For 7 point defects in crystals that contain tantalum, the distance to the site's neighbours and change in volume per atom come from calculations with PET-OMAD-S+D3(BJ) in UPET. The table collects them.

| crystal | crystal structure | defect | mean distance to neighbours (Å) | change in volume (%) |
|---|---|---|---|---|
| K3TaO8 | I-42m | Rb-doped, cell of 24 atoms | 2.75 | 2.5 |
| TaP | I4_1md | As-doped, cell of 36 atoms | 2.54 | 0.6 |
| TaNbP2 | Cm | 16.7% Ti | 2.46 | -0.3 |
| TaNb2P3 | C2 | 8.33% Mo | 2.46 | -0.5 |
| Ta2NbVC2 | P3m1 | 25% Ti | 2.10 | 0.9 |
| Ta2O5 | C2/c | Au-doped, cell of 42 atoms | 1.98 | -0.6 |
| KNaTa2O6 | P4/mmm | W-doped, cell of 30 atoms | 1.93 | -0.8 |

As a tendency, the change in volume per atom is larger in crystals whose distance to the site's neighbours is larger. An exception to the trend: TaNbP2 with 16.7% Ti has a larger distance to the site's neighbours than Ta2NbVC2 with 25% Ti (2.46 Å against 2.10 Å), but a smaller change in volume per atom (-0.3 % against 0.9 %).